## Bulk modulus and linear thermal expansion coefficient at 300 K of crystals of two elements

Listed here are 20 crystals of two elements with their bulk modulus and linear thermal expansion coefficient at 300 K. The values come from calculations with PBEsol, run in VASP 6.6.1.

| crystal | structure | bulk modulus (GPa) | linear thermal expansion at 300 K (×10⁻⁶/K) |
|---|---|---|---|
| SrSi2 | P4_332 | 63 | 11.1 |
| SnP3 | R-3m | 51 | 10.1 |
| Si5Ge3 | P-4m2 | 84 | 3.8 |
| Nb3V | Fm-3m | 182 | 7.7 |
| NbW | CsCl type | 253 | 5.4 |
| WMo3 | P4/mmm | 295 | 4.9 |
| CuRu | WC type | 243 | 10.3 |
| TiAl | P4/mmm | 121 | 9.2 |
| NbPd2 | Immm | 223 | 8.7 |
| TiRe | CsCl type | 251 | 6.3 |
| PtGe2 | fluorite | 131 | 11.3 |
| YIn3 | Cu3Au type | 63 | 17.4 |
| Mg2Sn | P6_3/mmc | 47 | 28.3 |
| LuPt3 | Cu3Au type | 211 | 9.2 |
| Ta3B2 | P4/mbm | 278 | 4.9 |
| Ca2Sb | I4/mmm | 38 | 17.3 |
| PtSb2 | Pa-3 | 121 | 8.0 |
| YP | rock salt | 92 | 9.0 |
| V3Ge | Pm-3n | 202 | 7.7 |
| LaAs | rock salt | 72 | 9.7 |

WMo3 shows the highest bulk modulus in the table (295 GPa), while Ca2Sb shows the lowest (38 GPa). The bulk modulus and the linear thermal expansion coefficient at 300 K mostly move in opposite directions in this table.

CuRu runs against this tendency: its bulk modulus of 243 GPa is higher than that of Si5Ge3 (84 GPa), yet its linear thermal expansion coefficient at 300 K, 10.3 ×10⁻⁶/K, is larger than the 3.8 ×10⁻⁶/K of Si5Ge3. Among the 3 crystals that contain niobium, the bulk modulus averages 219 GPa. The remaining crystals average 139 GPa.